**Computed maximum atomic spin moment and distance to the site's neighbours for a set of point defects in crystals that contain oxygen**

The 7 point defects in crystals that contain oxygen considered here were each calculated with r2SCAN, using VASP 6.6.1, and their maximum atomic spin moment and distance to the site's neighbours are collected in the table.

```
crystal,crystal structure,defect,max. spin moment of an atom (μB),mean distance to neighbours (Å)
TiVO3,R3c,12.5% Pb,2.4,2.426
BaCoO3,P6_3/mmc,25% Sr,0.8,2.864
SiO2,P1,"N-doped, cell of 24 atoms",0.6,1.704
Zr2HfTiO8,Cmmm,"N-doped, cell of 24 atoms",0.5,2.132
BaSrTi2O6,P4mm,8.33% N,0.5,1.957
SnO2,–,"4.17% P, sheet",0.3,2.531
SrAu2O4,I4_1/a,"Rb-doped, cell of 28 atoms",0.1,2.801
```

For the crystals listed, maximum atomic spin moment and distance to the site's neighbours appear to be unrelated, at least in any clear way. Averaged over the 3 crystals that contain titanium, the maximum atomic spin moment is 1.1 μB. The remaining crystals average 0.5 μB.